For 10 point defects in crystals that contain tungsten, the distance to the site's neighbours and change in volume per atom were obtained from PET-MAD-S 1.6 calculations in UPET 0.3.1 and are collected in the following table.

| crystal | crystal structure | defect | mean distance to neighbours (Å) | change in volume (%) |
|---|---|---|---|---|
| HfWC | P3m1 | N-doped, cell of 27 atoms | 2.190 | -0.3 |
| Al5CuWMo | P4/mmm | 10% Ge | 2.749 | -0.2 |
| Nb2W3C2N3 | P-6m2 | O-doped, cell of 40 atoms | 2.244 | -0.2 |
| Nb3W3C5 | Cm | 6.67% B | 2.213 | 0.6 |
| W2Mo3N5 | P-6m2 | 6.67% P | 2.378 | 3.7 |
| Ti2AlW2C3 | P3m1 | 16.7% Ge | 2.941 | -0.3 |
| CrWN2 | Pmm2 | 25% Nb, −1.6% biaxial strain in the (001) plane | 2.141 | 0.2 |
| WMo6C7 | P-6m2 | 16.7% V | 2.162 | -1.5 |
| WSi2 | P6_222 | 5.56% N | 2.608 | 0.3 |
| NbWC2 | P-6m2 | Se-doped, cell of 32 atoms | 2.479 | 4.3 |

The smallest distance to the site's neighbours is obtained for CrWN2 with 25% Nb, with 2.141 Å, and the largest for Ti2AlW2C3 with 16.7% Ge, with 2.941 Å. The distance to the site's neighbours does not vary in any systematic way with the change in volume per atom for these crystals.